# Crystals of three elements: minimum direct gap and effective electron mass

For 9 crystals of three elements I have put together the minimum direct gap and effective electron mass below. None of these numbers are measured. They come from AM05 calculations run in SIESTA 5.4.2. For the crystal structures, a relaxation with another method, PBE, was done first.

| crystal | structure | minimum direct gap (eV) | electron mass (mₑ) |
|---|---|---|---|
| NaLiBr2 | P4/mmm | 3.4 | 0.323 |
| HfSi5N8 | Pm | 2.9 | 0.921 |
| ZnSiO3 | C2/m | 2.7 | 0.307 |
| GaAlN2 | P3m1 | 2.7 | 0.231 |
| LaLuO3 | I4/mcm | 2.3 | 0.915 |
| SiGe3O8 | Cmmm | 1.6 | 0.258 |
| LaAsS3 | P2_1/m | 1.2 | 0.434 |
| LaAsSe3 | P2_1/m | 0.6 | 0.422 |
| VGaO4 | Cmmm | 0.4 | 0.699 |

In this table the effective electron mass and the minimum direct gap show no clear relation to each other. The effective electron mass ranges from 0.231 mₑ for GaAlN2 up to 0.921 mₑ for HfSi5N8.